### Table of net spin moment per atom, formation energy and band gap for crystals that contain sulfur

Listed below are 7 crystals that contain sulfur together with their net spin moment per atom, formation energy and band gap, as obtained from calculations with PBEsol in Quantum ESPRESSO.

| crystal | net moment per atom (μB) | formation energy (eV/atom) | band gap (eV) |
|---|---|---|---|
| Fe2CS (Pmc2_1) | 0.15 | −0.0668 | 0.000 |
| FeHS2 (Cmcm) | 0.15 | −0.3145 | 0.000 |
| CoCuSO (Cm) | 0.00 | −0.3719 | 0.000 |
| CoNi2Sn2S2 (C2/m) | 0.14 | −0.4320 | 0.000 |
| CrAgS2 (R3m) | 0.75 | −0.4865 | 0.500 |
| MnCr4FeS8 (F-43m) | 1.46 | −0.6243 | 0.000 |
| Cs2MnS2 (Ibam) | 1.00 | −0.9851 | 1.032 |

Crystals with a larger band gap tend to have a lower formation energy, although the relation is not strict. The trend does not hold for all pairs. The band gap of CrAgS2 is larger than that of MnCr4FeS8 (0.500 eV against 0.000 eV), but its formation energy is higher (−0.4865 eV/atom against −0.6243 eV/atom).

Band gaps from PBEsol generally fall short of measured band gaps. These calculations do not establish that each of the crystals can be prepared, and some have so far been described only on paper.